**Table of density of states near the Fermi level and lattice parameter c for crystals of space group I422**

We computed the density of states near the Fermi level and lattice parameter c of 9 crystals of space group I422 at the PBEsol level in GPAW, and the table gathers the values.

| crystal | DOS within 0.2 eV of the Fermi level (states/eV per atom) | c (Å) |
|---|---|---|
| ScNbSn4 | 0.726 | 5.60 |
| Na4MgAu | 0.399 | 5.41 |
| NaAuB2Te4 | 0.245 | 5.99 |
| Na4MgCd | 0.460 | 5.73 |
| MnFeGe4 | 0.534 | 4.90 |
| In4CuAu | 0.370 | 5.31 |
| AuRhPb4 | 0.516 | 5.79 |
| ScNbGe4 | 0.392 | 7.52 |
| ZnAl4Ni | 0.356 | 4.79 |

The density of states near the Fermi level is highest for ScNbSn4 (0.726 states/eV per atom) and lowest for NaAuB2Te4 (0.245 states/eV per atom). The density of states near the Fermi level and the lattice parameter c vary largely independently of each other across the table. For Na4MgAu and ScNbGe4 the density of states near the Fermi level is nearly the same, 0.399 states/eV per atom and 0.392 states/eV per atom, whereas the lattice parameter c differs clearly: 5.41 Å for Na4MgAu and 7.52 Å for ScNbGe4.